Density and volume per atom of crystals that contain beryllium from calculation

We calculate the density and volume per atom of 12 crystals that contain beryllium with PBE, using VASP, and collect the results in the table below. The column with the mean atomic mass follows from the formula and does not depend on the calculations.

```
crystal,structure,density (g/cm³),volume per atom (Å³),mean atomic mass (u)
Zn5Be2CdHg4Te12,P1,6,31.09,116.29
Be3Te2Se,P4mm,4,23.79,60.20
Be3S5,P6/mmm,2,20.56,23.42
BeS5,P6/mmm,2,18.90,28.22
BeHg2Si3,P6/mmm,7,18.67,82.41
Hf2BeCl,P-6m2,9,17.55,100.36
Be4Se3,P6mm,4,17.06,38.99
ZnBe3Se4,I-43m,5,16.95,51.04
Zn4BeO,P3m1,6,14.10,47.76
BeS,Fd-3m,3,13.07,20.54
BeH2,Pmma,1,11.14,3.68
LiBe2,P-6m2,1,9.42,8.32
```

The volume per atom is largest for Zn5Be2CdHg4Te12, at 31.09 Å³, and smallest for LiBe2, at 9.42 Å³. As the volume per atom rises, the mean atomic mass tends to rise too. Be3S5 and ZnBe3Se4 go against the tendency. The volume per atom of Be3S5 is larger (20.56 Å³, compared with 16.95 Å³), and still its mean atomic mass is lower: 23.42 u compared with 51.04 u. Compare BeS5 with BeHg2Si3. Their volumes per atom almost match, at 18.90 Å³ and 18.67 Å³, while their mean atomic masses differ clearly, at 28.22 u and 82.41 u.